**Sheets that contain sulfur compared by ionisation energy and band gap**

We calculated the ionisation energy and band gap of 15 sheets that contain sulfur with PBEsol in GPAW, and the table summarizes the results. Structural relaxation was done beforehand with r2SCAN.

| crystal | ionisation energy (eV) | band gap (eV) |
|---|---|---|
| Zr3PtSeS7 | 6.18 | 0.63 |
| Zr3TiS8 | 6.32 | 0.68 |
| ZrHf2TiS8 | 6.29 | 0.72 |
| BiSbS3 | 5.83 | 0.80 |
| Zr2SeS3 | 6.70 | 0.84 |
| Zr4SeS7 | 6.32 | 0.89 |
| Pt2SnTe2Se2S2 | 5.54 | 1.31 |
| In3TeSeS | 5.61 | 1.39 |
| W2MoS6 | 5.80 | 1.57 |
| WSeS | 5.41 | 1.64 |
| W2MoSe2S4 | 5.65 | 1.64 |
| Ga3TeSeS | 5.45 | 1.69 |
| Pt2SnSe4S2 | 5.96 | 1.70 |
| Al3TeSeS | 5.45 | 1.73 |
| Sb2S2O | 5.19 | 1.90 |

- Of all the crystals listed, Zr2SeS3 has the highest ionisation energy, at 6.70 eV. The lowest value belongs to Sb2S2O, at 5.19 eV.
- The band gap and the ionisation energy tend to move in opposite directions here: a larger band gap usually comes with a lower ionisation energy.
- The trend does not hold for Pt2SnSe4S2 and Pt2SnTe2Se2S2. The band gap is 1.70 eV for Pt2SnSe4S2 and 1.31 eV for Pt2SnTe2Se2S2, while the ionisation energy is 5.96 eV and 5.54 eV respectively, so the ionisation energy of Pt2SnSe4S2 is higher.
- Of the crystals in the table, 5 contain zirconium. Their mean ionisation energy is 6.36 eV, while the others average 5.59 eV.